Calculated mean nearest-neighbour distance and formation energy for crystals that contain tantalum

The table below lists the mean nearest-neighbour distance and formation energy of 11 crystals that contain tantalum, all calculated with PET-OMat-S in UPET. Whether all of these crystals can actually be made is not something these calculations can answer, and some have so far existed only on paper.

| crystal | structure | mean nearest-neighbour distance (Å) | formation energy (eV/atom) |
|---|---|---|---|
| Ta2CrRuN4 | P3m1 | 1.945 | -0.46 |
| Ta6C5 | C2/m | 2.154 | -0.68 |
| TaMo3N4 | R-3m | 2.174 | -0.32 |
| Ta3Nb3PN5 | C2 | 2.223 | -0.93 |
| Ti2Ta4NbVB8 | C2/m | 2.250 | -0.56 |
| Hf6TaB7 | C2/m | 2.375 | -0.45 |
| Ta4Co6CuAg | Cm | 2.496 | -0.01 |
| TiTaSiGe | Pm | 2.548 | -0.46 |
| TaNb3Co12 | P4/mmm | 2.574 | -0.17 |
| Ti2TaGe3 | P2/c | 2.668 | -0.25 |
| TiTaAg2 | P2/m | 2.845 | 0.22 |

As a rough rule in this table, the formation energy is higher for crystals whose mean nearest-neighbour distance is larger, although not every pair follows it. One pair that goes against the trend is Ta3Nb3PN5 and Ta2CrRuN4. The mean nearest-neighbour distance is 2.223 Å for Ta3Nb3PN5 and 1.945 Å for Ta2CrRuN4, while the formation energy is -0.93 eV/atom and -0.46 eV/atom, so the formation energy of Ta3Nb3PN5 is lower despite its larger mean nearest-neighbour distance. A further case that does not fit is TiTaSiGe compared with TaMo3N4: even with the larger mean nearest-neighbour distance of the two, 2.548 Å against 2.174 Å, TiTaSiGe shows a lower formation energy of -0.46 eV/atom, while TaMo3N4 sits at -0.32 eV/atom. TiTaAg2 has the highest formation energy in the table at 0.22 eV/atom, while Ta3Nb3PN5 has the lowest at -0.93 eV/atom. Averaged over the 3 entries that contain nitrogen, the formation energy is -0.57 eV/atom, while the remaining crystals average -0.30 eV/atom.